### Computed effective electron mass and Debye temperature for a set of crystals of four elements

The effective electron mass and Debye temperature in this table belong to 10 crystals of four elements and result from calculations with LDA in GPAW 26.7.0. You do not need a calculation for the mean atomic mass, since the formula already gives it.

```
crystal              electron mass (mₑ)  elastic Debye temperature (K)  mean atomic mass (u)
ZrHfGe2O8 (I-4)                   0.789                          561.9                    45
AlInCu2O4 (C2/m)                  0.541                          454.0                    42
Y2Ni2SiTe (R3m)                   0.525                          356.1                    75
KScTi2O6 (Fm-3m)                  0.523                          764.4                    28
NaNbSeS (P-6m2)                   0.500                          395.9                    57
Ca2ZrPbO6 (P4/mmm)                0.333                          492.2                    47
K2Li2SeS (Imma)                   0.298                          319.8                    34
AlInCdSe4 (I-4)                   0.129                          221.0                    81
AlGaSbAs (P3m1)                   0.126                          307.5                    73
Na4Mg3ZnAs4 (I-42m)               0.097                          309.9                    44
```

Of all entries, KScTi2O6 shows the highest Debye temperature (764.4 K) and AlInCdSe4 the lowest (221.0 K). In general, a larger effective electron mass goes with a higher Debye temperature in this table. The tendency breaks for Y2Ni2SiTe and Ca2ZrPbO6. With 0.525 mₑ against 0.333 mₑ, the effective electron mass of Y2Ni2SiTe is larger, yet its Debye temperature (356.1 K) is lower than that of Ca2ZrPbO6 (492.2 K). Split the table into the 4 crystals that contain oxygen and the rest. The mean Debye temperature is 568.1 K in the first group and 318.4 K in the second.